### Calculated mean nearest-neighbour distance, longitudinal speed of sound and Debye temperature of crystals of space group Imm2 that contain silicon

This table holds calculated mean nearest-neighbour distance, longitudinal speed of sound and Debye temperature for 15 crystals of space group Imm2 that contain silicon. The calculations used PET-OMat-S as implemented in UPET 0.3.1.

```json
[
  {"crystal": "SiC3", "mean nearest-neighbour distance (Å)": 1.632, "longitudinal speed of sound (km/s)": 12.91, "elastic Debye temperature (K)": 1329.0},
  {"crystal": "MoSi2C3", "mean nearest-neighbour distance (Å)": 1.911, "longitudinal speed of sound (km/s)": 8.07, "elastic Debye temperature (K)": 604.2},
  {"crystal": "CoIrRuSi6", "mean nearest-neighbour distance (Å)": 2.333, "longitudinal speed of sound (km/s)": 6.08, "elastic Debye temperature (K)": 414.1},
  {"crystal": "CoNi3RuSi10", "mean nearest-neighbour distance (Å)": 2.343, "longitudinal speed of sound (km/s)": 6.55, "elastic Debye temperature (K)": 421.8},
  {"crystal": "CoNiPtSi6", "mean nearest-neighbour distance (Å)": 2.347, "longitudinal speed of sound (km/s)": 5.90, "elastic Debye temperature (K)": 361.0},
  {"crystal": "CoPdRuSi6", "mean nearest-neighbour distance (Å)": 2.350, "longitudinal speed of sound (km/s)": 6.28, "elastic Debye temperature (K)": 435.5},
  {"crystal": "Si9Sn", "mean nearest-neighbour distance (Å)": 2.383, "longitudinal speed of sound (km/s)": 7.25, "elastic Debye temperature (K)": 509.8},
  {"crystal": "NiPdRuSi6", "mean nearest-neighbour distance (Å)": 2.386, "longitudinal speed of sound (km/s)": 5.69, "elastic Debye temperature (K)": 281.9},
  {"crystal": "NiPdPtSi6", "mean nearest-neighbour distance (Å)": 2.402, "longitudinal speed of sound (km/s)": 4.93, "elastic Debye temperature (K)": 201.6},
  {"crystal": "SiGe7Sn2", "mean nearest-neighbour distance (Å)": 2.521, "longitudinal speed of sound (km/s)": 4.47, "elastic Debye temperature (K)": 297.0},
  {"crystal": "SiGeSn2", "mean nearest-neighbour distance (Å)": 2.544, "longitudinal speed of sound (km/s)": 4.34, "elastic Debye temperature (K)": 273.9},
  {"crystal": "SrEuSi3Ge", "mean nearest-neighbour distance (Å)": 2.623, "longitudinal speed of sound (km/s)": 4.44, "elastic Debye temperature (K)": 298.6},
  {"crystal": "Ta2W2Si7Ge", "mean nearest-neighbour distance (Å)": 2.662, "longitudinal speed of sound (km/s)": 6.26, "elastic Debye temperature (K)": 518.9},
  {"crystal": "LaPrAl2Si2", "mean nearest-neighbour distance (Å)": 2.717, "longitudinal speed of sound (km/s)": 5.62, "elastic Debye temperature (K)": 389.9},
  {"crystal": "Mg6SiGeSn", "mean nearest-neighbour distance (Å)": 2.789, "longitudinal speed of sound (km/s)": 5.43, "elastic Debye temperature (K)": 385.9}
]
```

A higher longitudinal speed of sound mostly goes with a smaller mean nearest-neighbour distance in this table. Si9Sn runs against this: its longitudinal speed of sound is higher than that of CoIrRuSi6 (7.25 km/s against 6.08 km/s), yet its mean nearest-neighbour distance is larger (2.383 Å against 2.333 Å). Mg6SiGeSn has the largest mean nearest-neighbour distance in the table (2.789 Å), and SiC3 has the smallest mean nearest-neighbour distance (1.632 Å).